### Crystals that contain zinc, calculated transverse speed of sound, bulk modulus, elastic constant C44 and mean nearest-neighbour distance

Listed here are 13 crystals that contain zinc and their transverse speed of sound, bulk modulus, elastic constant C44 and mean nearest-neighbour distance, each value calculated by MACE 0.3.16 with MACE-MPA-0.

| crystal | transverse speed of sound (km/s) | bulk modulus (GPa) | C44 (GPa) | mean nearest-neighbour distance (Å) |
|---|---|---|---|---|
| Mg2ZnCdAgAu (P-6m2) | 1.5 | 65.44 | 11.7 | 2.7663 |
| ZnCdSn2Sb4 (I-4) | 1.5 | 41.66 | 17.9 | 2.7410 |
| Zn6CdTe5Se2 (R3m) | 1.9 | 45.00 | 16.3 | 2.6172 |
| Zn4CdHg3Se8 (R3m) | 1.6 | 46.10 | 14.4 | 2.5445 |
| Zn4TeSe3 (P-43m) | 2.1 | 52.70 | 32.9 | 2.5280 |
| ZnBeTe2 (P3m1) | 2.3 | 54.52 | 21.6 | 2.5246 |
| MgZnSe2 (R3m) | 2.3 | 50.86 | 17.6 | 2.5204 |
| CdZnS2 (I-42d) | 2.3 | 59.37 | 34.3 | 2.4159 |
| Ca2ZnO3 (P-3m1) | 3.1 | 123.55 | 51.2 | 2.3122 |
| Mn6ZnHgCN (P4/mmm) | 3.0 | 129.77 | 79.1 | 2.1122 |
| Mg2Zn2GeSn3O12 (R3) | 3.2 | 150.74 | 44.8 | 2.0186 |
| Zn5CdO6 (P3m1) | 2.4 | 117.94 | 27.1 | 2.0163 |
| MgZn4O5 (R3m) | 3.0 | 126.98 | 37.1 | 2.0011 |

On the whole, elastic constant C44 follows transverse speed of sound: the higher the transverse speed of sound, the higher the elastic constant C44, with exceptions. Compare Zn6CdTe5Se2 and ZnCdSn2Sb4. Zn6CdTe5Se2 has a higher transverse speed of sound (1.9 km/s vs 1.5 km/s), but its elastic constant C44 is lower: 16.3 GPa vs 17.9 GPa. The highest elastic constant C44 belongs to Mn6ZnHgCN (79.1 GPa), the lowest elastic constant C44 to Mg2ZnCdAgAu (11.7 GPa).